For 10 crystals of space group R3m that contain sulfur, the elastic constant C11, elastic constant C13 and elastic constant C12 were computed at the PET-MAD-S 1.6 level in UPET 0.3.1 and are listed here.

```
crystal,C11 (GPa),C13 (GPa),C12 (GPa)
CuPb4Se4S4,63,28,30
Mg3Hg2SeS4,76,40,45
Zr4SeS7,82,20,23
Mg5TeS4,84,34,38
Hf4SeS7,89,22,26
MgPbSeS,96,39,36
Zn3Cd2SeS4,99,42,46
Cu5SeS4,116,73,76
Sc2CS,118,49,61
TiRe3Te4S4,119,32,59
```

Of the crystals in the table, TiRe3Te4S4 had the highest elastic constant C11 (119 GPa) and CuPb4Se4S4 the lowest elastic constant C11 (63 GPa). There was a general trend in the table for the elastic constant C11 to be higher when the elastic constant C12 was higher. Mg3Hg2SeS4 and Hf4SeS7 went against the tendency. The elastic constant C12 was higher for Mg3Hg2SeS4 (45 GPa) than for Hf4SeS7 (26 GPa), while the elastic constant C11 of Mg3Hg2SeS4 (76 GPa) was lower than that of Hf4SeS7 (89 GPa). The mean elastic constant C11 was 89 GPa among the 7 crystals that contain selenium and 107 GPa among the rest.